**Calculated maximum atomic spin moments for crystals of three elements**

For 9 crystals of three elements, the maximum atomic spin moments were calculated with rev-vdW-DF2 using VASP, and the table gives the results. The geometries used here were relaxed with PBE in an earlier step. The mean atomic mass is not a calculated result but follows from the formula.

```
crystal,max. spin moment of an atom (μB),mean atomic mass (u)
TiCrB (P-62m),0.79,36.9
FeCoB2 (Pmma),0.87,34.1
TiCrSb (P-62m),2.23,73.9
MnCuP (P-62m),2.51,49.8
Fe2CoNi5 (Pmmm),2.79,58.0
Fe5Co3Pt2 (P4/mmm),3.00,84.6
MnAuP (P-62m),3.69,94.3
MnCuSb (I-4m2),3.87,80.1
Mn2TeSe (P3m1),4.34,79.1
```

The largest maximum atomic spin moment in the table belongs to Mn2TeSe, at 4.34 μB, and the smallest to TiCrB, at 0.79 μB. Crystals with a larger maximum atomic spin moment mostly have a higher mean atomic mass as well. Compare Mn2TeSe with Fe5Co3Pt2: the maximum atomic spin moment is 4.34 μB against 3.00 μB, while the mean atomic mass is 79.1 u against 84.6 u, so Mn2TeSe has the lower mean atomic mass despite the larger maximum atomic spin moment. Averaged over the 4 crystals that contain manganese, the maximum atomic spin moment is 3.60 μB, against 1.94 μB for the rest.